Table below has 9 point defects in crystals that contain antimony. Columns: outward shift of the neighbours and maximum shift of a host atom. All values calculated with PET-OMat-S in UPET 0.3.1.

```
crystal	crystal structure	defect	mean outward shift of neighbours (Å)	max. shift of a host atom (Å)
Al6Sb3As2P	P3m1	Sb vacancy (site 2 of 3), cell of 47 atoms	-0.274	0.417
BaCd2Sb2	P-3m1	Cd vacancy, cell of 29 atoms	-0.016	0.121
AlGa2Sb2As	P3m1	Al vacancy, cell of 23 atoms	-0.202	0.295
Al4SbAs3	P-42m	As vacancy (site 1 of 2), +1.5% biaxial strain in the (001) plane, cell of 63 atoms	-0.342	0.526
ScPdSb	Imm2	Sb-on-Sc antisite, +0.75% biaxial strain in the (110) plane, cell of 24 atoms	0.025	0.072
Ga5SbAs2P2	R3m	Ga vacancy (next to 4 P), cell of 29 atoms	-0.033	0.218
AuSb2	Pa-3	Sb vacancy, cell of 23 atoms	-0.089	0.404
B3Sb2P	P3m1	Sb vacancy (site 1 of 2), +1% biaxial strain in the (0001) plane, cell of 53 atoms	0.011	0.295
Ga2InSb3	Cm	Sb vacancy (site 3 of 6), cell of 23 atoms	-0.260	0.764
```

Where the maximum shift of a host atom is larger, the outward shift of the neighbours is mostly smaller. One case that does not fit: the Sb vacancy in B3Sb2P against the Ga vacancy in Ga5SbAs2P2. The maximum shift of a host atom of the Sb vacancy in B3Sb2P is larger (0.295 Å against 0.218 Å). Its outward shift of the neighbours is larger (0.011 Å against -0.033 Å). The 3 crystals that contain aluminium average -0.273 Å in outward shift of the neighbours. The others average -0.060 Å.